Maximum zone-centre phonon frequency without LO shift and elastic constant C44 for a set of crystals of space group P-3m1

The maximum zone-centre phonon frequency without LO shift and elastic constant C44 given below were computed for 8 crystals of space group P-3m1 at the PET-OMat-S level, with UPET used for all runs.

| crystal | max. phonon at Γ, no LO shift (cm⁻¹) | C44 (GPa) |
|---|---|---|
| Al6Co2CuIr3 | 340.85 | 49 |
| Fe3Co2Pt | 257.80 | 29 |
| Fe5CoSe6 | 179.72 | 18 |
| Ni3Au5Sn8 | 224.75 | 35 |
| Y3Si2I | 280.63 | 30 |
| ZrHf5N6 | 513.39 | 167 |
| NiPtSn2 | 225.95 | 63 |
| Mn3HgTe4 | 183.94 | 4 |

The lowest maximum zone-centre phonon frequency without LO shift is obtained for Fe5CoSe6 (179.72 cm⁻¹) and the highest maximum zone-centre phonon frequency without LO shift for ZrHf5N6 (513.39 cm⁻¹). A higher maximum zone-centre phonon frequency without LO shift mostly goes together with a higher elastic constant C44 in this table. Exceptions exist, such as Fe3Co2Pt compared with Ni3Au5Sn8. The maximum zone-centre phonon frequency without LO shift of Fe3Co2Pt (257.80 cm⁻¹) is higher than that of Ni3Au5Sn8 (224.75 cm⁻¹), but its elastic constant C44 (29 GPa) is lower than 35 GPa. This is also observed for Y3Si2I and NiPtSn2. Here, Y3Si2I is found to have the higher maximum zone-centre phonon frequency without LO shift of the two (280.63 cm⁻¹, against 225.95 cm⁻¹ for NiPtSn2), but an elastic constant C44 of 30 GPa, which is lower than the 63 GPa of NiPtSn2.